### Crystals that contain tantalum and their calculated elastic constant C44, Young's modulus, density of states near the Fermi level and elastic constant C33

Here we collect 10 crystals that contain tantalum together with their elastic constant C44, Young's modulus, density of states near the Fermi level and elastic constant C33. Every value was calculated with PBEsol, using CP2K 2026.2.

| crystal | C44 (GPa) | Young's modulus (GPa) | DOS within 0.2 eV of the Fermi level (states/eV per atom) | C33 (GPa) |
|---|---|---|---|---|
| TaNbSe8 (P422) | 25.2 | 85.49 | 0.3 | 133.67 |
| BaTaPO2 (P4/mmm) | 58.9 | 209.68 | 0.2 | 269.78 |
| TaAs (P-62m) | 71.0 | 114.54 | 0.4 | 249.15 |
| TaNbRu2 (P4/mmm) | 82.2 | 246.12 | 0.8 | 353.88 |
| TaAl3 (I4/mmm) | 107.3 | 254.87 | 0.2 | 284.35 |
| TaVC2 (P4/mmm) | 190.8 | 570.47 | 0.5 | 760.68 |
| HfTaC2 (P4/mmm) | 197.3 | 540.64 | 0.3 | 686.42 |
| TaN (P-62m) | 207.1 | 499.22 | 0.1 | 709.64 |
| TaCo2Ir (P4/mmm) | 211.5 | 421.36 | 0.8 | 443.88 |
| TaNbN2 (P-6m2) | 212.8 | 538.73 | 0.2 | 660.65 |

The Young's modulus ranges from 85.49 GPa for TaNbSe8 up to 570.47 GPa for TaVC2. If we compare two crystals, the one with the higher elastic constant C33 will in most cases also have the higher Young's modulus. TaNbRu2 and TaAl3 go against the tendency. Although the elastic constant C33 of TaNbRu2 is higher (353.88 GPa versus 284.35 GPa), its Young's modulus is lower than that of TaAl3 (246.12 GPa versus 254.87 GPa).